Calculated elastic constant C13, mean nearest-neighbour distance and elastic constant C12 of crystals of space group P4/mmm

The entries of the following table give the elastic constant C13, mean nearest-neighbour distance and elastic constant C12 of 18 crystals of space group P4/mmm, as computed with MACE-MPA-0 in MACE.

```
crystal,C13 (GPa),mean nearest-neighbour distance (Å),C12 (GPa)
LiInO,29,2.168,13.9
Y2PBr2Cl,0,2.800,30.7
MgSnTe2,18,3.103,30.8
LiAu2N,24,2.072,51.2
SiSnSb2,52,3.078,62.6
Mg2Cd2SO3,75,2.258,65.4
MgTiPd2,84,2.741,71.3
NaLaZr2O6,106,2.239,82.2
ZnCuO2,169,2.128,118.6
Y2ScAlO6,82,2.049,125.1
TiNb2Ru3,166,2.703,126.5
TiPbSO2,39,2.248,127.2
La2Ti2TeO5,30,2.240,136.9
NbSiCN,199,2.181,138.5
IrRu,263,2.714,157.8
V13Ni3,166,2.555,162.9
FeNi5PdRe,158,2.557,175.0
HfMo3N4,214,2.137,331.1
```

Sorting the crystals by elastic constant C13 reveals a general tendency for the elastic constant C12 to be higher where the elastic constant C13 is higher. Comparing MgTiPd2 with La2Ti2TeO5 shows a departure from the tendency: MgTiPd2 has the higher elastic constant C13 (84 GPa versus 30 GPa) but the lower elastic constant C12 (71.3 GPa versus 136.9 GPa). NaLaZr2O6 and TiPbSO2 also go against the tendency. Although the elastic constant C13 of NaLaZr2O6 is higher (106 GPa compared with 39 GPa for TiPbSO2), its elastic constant C12 of 82.2 GPa is lower than the 127.2 GPa found for TiPbSO2.